**Minimum direct gap and effective hole mass of selected crystals that contain germanium**

The table lists the minimum direct gap and effective hole mass of 11 crystals that contain germanium, calculated at the r2SCAN level with VASP.

```
crystal     structure  minimum direct gap (eV)  hole mass (mₑ)
Si5Ge2SnC4         R3                      1.0             0.4
K3AuGe4          Pmmn                      1.1             0.5
Hf5GeN8          R-3m                      1.3             0.6
Si5Ge           P-3m1                      1.4             0.2
Li2GeN2        I4/mmm                      2.6             1.1
ZnCdGe2O6          R3                      2.8             1.9
GeSnO4           P321                      2.9             1.6
ZrSi2GeO8         P-1                      3.2             1.6
ScTaGe2O6        Amm2                      3.5             0.8
CsGeF3            R3c                      4.7             1.3
TiSiGeO6           P2                      4.8             2.5
```

The largest effective hole mass in the table, 2.5 mₑ, belongs to TiSiGeO6, and the smallest, 0.2 mₑ, to Si5Ge. A larger minimum direct gap is, for the most part, accompanied by a larger effective hole mass.

A counterexample is given by ScTaGe2O6 and ZnCdGe2O6. With a minimum direct gap of 3.5 eV, ScTaGe2O6 exceeds ZnCdGe2O6 (2.8 eV) in this respect, but its effective hole mass, 0.8 mₑ, is smaller than the 1.9 mₑ found for ZnCdGe2O6. Another deviation is found for Si5Ge relative to K3AuGe4. Despite a larger minimum direct gap (1.4 eV versus 1.1 eV), Si5Ge has an effective hole mass of 0.2 mₑ, which is smaller than the 0.5 mₑ obtained for K3AuGe4. The 5 crystals that contain oxygen have a mean effective hole mass of 1.7 mₑ, compared with 0.7 mₑ for the remaining entries.